**Crystals of space group P-6m2 that contain selenium: density and volume per atom**

The numbers below are calculated, not measured. They give density and volume per atom for 14 crystals of space group P-6m2 that contain selenium, from rev-vdW-DF2 runs in VASP 6.6.1. The mean atomic mass follows from the formula alone. The calculations don't give it.

<table>
<tr><th>crystal</th><th>density (g/cm³)</th><th>mean atomic mass (u)</th><th>volume per atom (Å³)</th></tr>
<tr><td>WSeO</td><td>9.82</td><td>93</td><td>15.713</td></tr>
<tr><td>Re2SeS3</td><td>8.42</td><td>91</td><td>17.998</td></tr>
<tr><td>NbPtSe2S2</td><td>7.11</td><td>85</td><td>19.859</td></tr>
<tr><td>NbMo3Se8</td><td>6.73</td><td>84</td><td>20.827</td></tr>
<tr><td>NbRuSe4</td><td>6.75</td><td>85</td><td>20.896</td></tr>
<tr><td>TiMoSe4</td><td>6.02</td><td>77</td><td>21.122</td></tr>
<tr><td>HfReSe2S2</td><td>7.68</td><td>98</td><td>21.133</td></tr>
<tr><td>NbSe2</td><td>6.44</td><td>84</td><td>21.559</td></tr>
<tr><td>WMo3Te4Se4</td><td>7.86</td><td>108</td><td>22.840</td></tr>
<tr><td>NbReTe2Se2</td><td>8.15</td><td>115</td><td>23.510</td></tr>
<tr><td>ZrTeSe</td><td>5.95</td><td>99</td><td>27.686</td></tr>
<tr><td>CdPbSeS</td><td>5.40</td><td>108</td><td>33.110</td></tr>
<tr><td>GeSnTeSe</td><td>4.86</td><td>99</td><td>33.985</td></tr>
<tr><td>MgSnTeSe</td><td>4.05</td><td>87</td><td>35.808</td></tr>
</table>

WSeO has the smallest volume per atom here, 15.713 Å³. At the other end is MgSnTeSe, with 35.808 Å³. There is a rough inverse trend. A larger volume per atom mostly comes with a lower density. The trend breaks for NbReTe2Se2 and NbMo3Se8. Their volumes per atom are 23.510 Å³ and 20.827 Å³, their densities 8.15 g/cm³ and 6.73 g/cm³. So NbReTe2Se2 has the larger volume per atom but a higher density. NbReTe2Se2 is denser than NbMo3Se8 even though it has the larger volume per atom. The reason is that its atoms are heavier on average: 115 u against 84 u. I split the table. The 5 crystals that contain tellurium average 28.766 Å³ in volume per atom. The remaining ones average 21.357 Å³.